For 11 crystals that contain vanadium, the mean nearest-neighbour distance and density given here come from r2SCAN calculations run in the unnamed code. The mean atomic mass needs no calculation of the crystal and is derived from the formula alone.

| crystal | structure | mean atomic mass (u) | mean nearest-neighbour distance (Å) | density (g/cm³) |
|---|---|---|---|---|
| NbVMo | I4mm | 80 | 2.681 | 8.5 |
| V2Ir3Ru3 | R-3m | 123 | 2.679 | 15.0 |
| VMoGe4 | Cmmm | 73 | 2.654 | 8.2 |
| VW2Si6 | C2/m | 65 | 2.544 | 8.2 |
| TaVSi2AsP | P4mm | 66 | 2.528 | 7.4 |
| V3Sb | Pm-3n | 69 | 2.525 | 7.7 |
| VSi | Amm2 | 40 | 2.510 | 5.1 |
| VSe | WC type | 65 | 2.508 | 7.0 |
| VP2 | C2/m | 38 | 2.370 | 4.6 |
| V2GeC | C2/m | 47 | 2.160 | 6.4 |
| VMoN2 | P6_3/mmc | 44 | 2.107 | 7.8 |

A higher mean atomic mass generally goes with a larger mean nearest-neighbour distance across these crystals. V3Sb and VW2Si6 go against this tendency: V3Sb has the higher mean atomic mass (69 u against 65 u), yet its mean nearest-neighbour distance is smaller (2.525 Å against 2.544 Å).